## Computed density of states near the Fermi level and mean nearest-neighbour distance of crystals that contain lithium

Listed below are 11 crystals that contain lithium together with their density of states near the Fermi level and mean nearest-neighbour distance. The values come from PBEsol calculations performed in VASP 6.6.1.

| crystal | DOS within 0.2 eV of the Fermi level (states/eV per atom) | mean nearest-neighbour distance (Å) |
|---|---|---|
| Li2CdPd (Heusler) | 0.32 | 2.6661 |
| LiHg (CsCl type) | 0.29 | 2.8257 |
| Li3Au (Cu3Au type) | 0.33 | 2.7728 |
| LiPbAs (P4_2/mmc) | 0.23 | 2.6157 |
| LiNi (CsCl type) | 0.82 | 2.4032 |
| LiCu5 (P6/mmm) | 0.30 | 2.4752 |
| LiNi2Ag3H4 (Amm2) | 0.25 | 1.7833 |
| Li4MoH4 (I4/m) | 0.27 | 1.8292 |
| LiMgBi (P4/nmm) | 0.21 | 2.8825 |
| Li2Mg4CoAu (R-3m) | 0.53 | 2.7003 |
| CaLi2 (Imma) | 0.69 | 3.0508 |

The mean nearest-neighbour distance and the density of states near the Fermi level appear to be unrelated for the crystals considered here.